For 11 crystals of space group Fm-3m, the Poisson's ratio, density and Young's modulus listed in the table are results of calculations carried out with LAMMPS at the EAM level.

| crystal | Poisson's ratio | density (g/cm³) | Young's modulus (GPa) |
|---|---|---|---|
| Cu6AuPd | 0.39 | 11.00 | 75.4 |
| Ti6AgAu | 0.37 | 6.82 | 80.3 |
| Fe7Cu | 0.38 | 7.90 | 81.5 |
| Cu7Pd | 0.37 | 9.34 | 96.6 |
| Ag3W | 0.37 | 12.23 | 107.8 |
| FeAu7 | 0.40 | 18.37 | 108.7 |
| Ti3Mo | 0.33 | 5.79 | 136.8 |
| TaFe3 | 0.35 | 11.97 | 192.7 |
| CoNi6Pt | 0.33 | 11.31 | 202.5 |
| Fe3Mo | 0.31 | 8.78 | 231.2 |
| NiMo3 | 0.29 | 9.67 | 248.4 |

Taken together, the entries show the Young's modulus falling as the Poisson's ratio grows in most cases, so that a higher Poisson's ratio mostly goes with a lower Young's modulus. One departure from the trend concerns FeAu7 and Ti6AgAu. Although the Poisson's ratio of FeAu7 is higher, at 0.40 compared with 0.37, its Young's modulus is higher, 108.7 GPa against 80.3 GPa. Of the crystals in the table, NiMo3 has the highest Young's modulus, at 248.4 GPa, while Cu6AuPd has the lowest, at 75.4 GPa.